## Maximum zone-centre phonon frequency without LO shift and lattice parameter c for a set of crystals of space group P2 that contain chlorine

The table lists 11 crystals of space group P2 that contain chlorine with their maximum zone-centre phonon frequency without LO shift and lattice parameter c. We calculate all values with PET-OMat-S+D3(BJ) in UPET 0.3.1.

| crystal | max. phonon at Γ, no LO shift (cm⁻¹) | c (Å) |
|---|---|---|
| TaAlCl8 | 554 | 6.0671 |
| HfTiCl8 | 444 | 6.2031 |
| HfVCl8 | 421 | 6.2007 |
| TaGaCl8 | 414 | 6.0622 |
| ScTaCl8 | 408 | 6.2240 |
| TaInCl8 | 403 | 6.0963 |
| TaBiCl8 | 396 | 6.5133 |
| TaAsCl8 | 393 | 6.3567 |
| ZrHfCl8 | 392 | 6.3232 |
| TaSbCl8 | 391 | 6.6111 |
| HfSnCl8 | 378 | 6.3222 |

The lattice parameter c of TaSbCl8 is 6.6111 Å. This is the largest value here. The smallest value belongs to TaGaCl8, at 6.0622 Å. As a rule, a higher maximum zone-centre phonon frequency without LO shift comes with a smaller lattice parameter c. The rule is a tendency, not a law. An exception is TaBiCl8 against HfSnCl8: TaBiCl8 has the higher maximum zone-centre phonon frequency without LO shift of the two (396 cm⁻¹ against 378 cm⁻¹), yet its lattice parameter c of 6.5133 Å is larger than that of HfSnCl8 (6.3222 Å). The series TaAlCl8 6.0671 Å, TaGaCl8 6.0622 Å, TaInCl8 6.0963 Å changes one element down a group. The lattice parameter c rises at some steps and falls at others.